The following table presents the work function, density of states near the Fermi level and mean nearest-neighbour distance of 11 films that contain tantalum, as calculated with r2SCAN using VASP.

| crystal | crystal structure | film | work function (eV) | DOS within 0.2 eV of the Fermi level (states/eV per atom) | mean nearest-neighbour distance (Å) |
|---|---|---|---|---|---|
| TaAsO(010) | P2_1/c | 11.3 Å | 4.585 | 0.23 | 2.16 |
| TaB2(11-20) | P6/mmm | 9.3 Å | 4.747 | 0.29 | 1.98 |
| Ta2NbP3(10-10) | P-62m | 14.8 Å | 4.263 | 0.31 | 2.50 |
| ScTaN2(11-20) | P6_3/mmc | 7.6 Å | 3.555 | 0.31 | 2.10 |
| TiTaSi2Ge2(110) | F222 | 8.5 Å | 4.168 | 0.56 | 2.53 |
| Ta2C(11-20) | CdI2 type | 7.7 Å | 3.565 | 0.56 | 2.12 |
| TaWSi(010) | Ima2 | 12.0 Å | 3.866 | 0.64 | 2.54 |
| TaNbC(11-20) | P3m1 | 6.2 Å | 3.427 | 0.85 | 2.11 |
| TaMo2(100) | Fmmm | 7.9 Å | 3.964 | 1.01 | 2.64 |
| TaW6(10-10) | R-3 | 3.4 Å | 4.645 | 1.06 | 2.53 |
| TaAg(001) | P4/nmm | 12.1 Å | 4.660 | 1.09 | 2.80 |

Of all the entries, TaAg(001) shows the largest mean nearest-neighbour distance (2.80 Å), while TaB2(11-20) shows the smallest mean nearest-neighbour distance (1.98 Å). A larger mean nearest-neighbour distance is, for the most part, accompanied by a higher density of states near the Fermi level. One deviation concerns Ta2NbP3(10-10) and TaNbC(11-20). The mean nearest-neighbour distance is larger for Ta2NbP3(10-10), at 2.50 Å against 2.11 Å, but the density of states near the Fermi level of Ta2NbP3(10-10), 0.31 states/eV per atom, is lower than that of TaNbC(11-20), 0.85 states/eV per atom. Although the mean nearest-neighbour distance of Ta2NbP3(10-10) (2.50 Å) is close to that of TaW6(10-10) (2.53 Å), the two crystals differ markedly in density of states near the Fermi level: 0.31 states/eV per atom against 1.06 states/eV per atom.